## Calculated minimum optical phonon frequency, volume per atom and bulk modulus of crystals of space group R3m

I run PET-MAD-S 1.6 calculations in UPET for 6 crystals of space group R3m, and the table shows the resulting minimum optical phonon frequency, volume per atom and bulk modulus. The column with the mean atomic mass needs no calculation beyond the formula.

| crystal | min. optical phonon at Γ (cm⁻¹) | mean atomic mass (u) | volume per atom (Å³) | bulk modulus (GPa) |
|---|---|---|---|---|
| Al4SbAsP2 | 54 | 46 | 23.180 | 68 |
| ZnSiAsP | 79 | 50 | 20.400 | 72 |
| Cu5SeS4 | 41 | 52 | 17.775 | 90 |
| Ga7AsP6 | 42 | 53 | 20.566 | 76 |
| Si3Ge7 | 47 | 59 | 21.990 | 71 |
| GeSnPb2 | 27 | 151 | 35.438 | 41 |

The bulk modulus is highest for Cu5SeS4, at 90 GPa, and lowest for GeSnPb2, at 41 GPa. The bulk modulus and the volume per atom mostly run against each other. A higher bulk modulus usually comes with a smaller volume per atom. Compare Ga7AsP6 with ZnSiAsP. The bulk modulus is 76 GPa for Ga7AsP6 and 72 GPa for ZnSiAsP. The volume per atom is 20.566 Å³ and 20.400 Å³. So Ga7AsP6 has the higher bulk modulus and yet the larger volume per atom.